Sheets that contain tellurium and their effective electron mass and minimum direct gap

We ran r2SCAN+D3(BJ) calculations in GPAW for 9 sheets that contain tellurium. The table shows the resulting effective electron mass and minimum direct gap.

```
crystal             form  electron mass (mₑ)  minimum direct gap (eV)
W3MoTeS7        2 layers               0.381                      1.3
GaIn3Te4        3 layers               0.169                      1.0
Al2TeSe     single layer               0.440                      2.5
BiTeCl          3 layers               0.186                      0.6
AsPTe3      single layer               0.130                      0.9
WMoTeSe3    single layer               0.482                      1.4
BiTeI       single layer               0.210                      2.2
Bi3SbTe6        2 layers               0.104                      0.8
BiSb3Te5Se      2 layers               0.117                      0.6
```

Crystals with a larger minimum direct gap tend to have a larger effective electron mass as well. Compare AsPTe3 (minimum direct gap 0.9 eV, effective electron mass 0.130 mₑ) with BiTeCl (minimum direct gap 0.6 eV, effective electron mass 0.186 mₑ). AsPTe3 has the larger minimum direct gap, yet the smaller effective electron mass.